### Crystals that contain chlorine compared by density and band gap

We calculated the density and band gap of 11 crystals that contain chlorine with PBE in VASP, and the table summarizes the results. Keep in mind that the mean atomic mass is taken from the formula and is not an outcome of the calculations.

| crystal | structure | density (g/cm³) | band gap (eV) | mean atomic mass (u) |
|---|---|---|---|---|
| Li6MgCl8 | Fm-3m | 2.097 | 6.0 | 23 |
| Na3LiCl4 | Pm-3m | 2.075 | 5.2 | 27 |
| NaCl | CsCl type | 2.264 | 4.0 | 29 |
| K4NaCl5 | R-3m | 1.946 | 4.9 | 36 |
| CsRbCl8 | Pc | 2.383 | 2.6 | 50 |
| Na2CuBr2Cl | P3m1 | 3.602 | 1.4 | 51 |
| CsCaCl3 | P6_3/mmc | 2.661 | 5.0 | 56 |
| Cs4VBiCl12 | R-3m | 3.260 | 0.0 | 68 |
| Mn2BiCl | P-6m2 | 6.188 | 0.2 | 89 |
| Hg2PCl | R3m | 6.435 | 0.0 | 117 |
| Cs2SnI5Cl | I4mm | 4.147 | 0.4 | 117 |

The mean atomic mass and the band gap tend to move in opposite directions here: a higher mean atomic mass usually comes with a smaller band gap. The trend does not hold for Cs2SnI5Cl and Cs4VBiCl12. The mean atomic mass is 117 u for Cs2SnI5Cl and 68 u for Cs4VBiCl12, while the band gap is 0.4 eV and 0.0 eV respectively, so the band gap of Cs2SnI5Cl is larger. As a rule, the band gaps obtained with PBE come out smaller than those measured. Keep in mind that these calculations say nothing about whether each crystal can be made. Some of them are known only from calculations.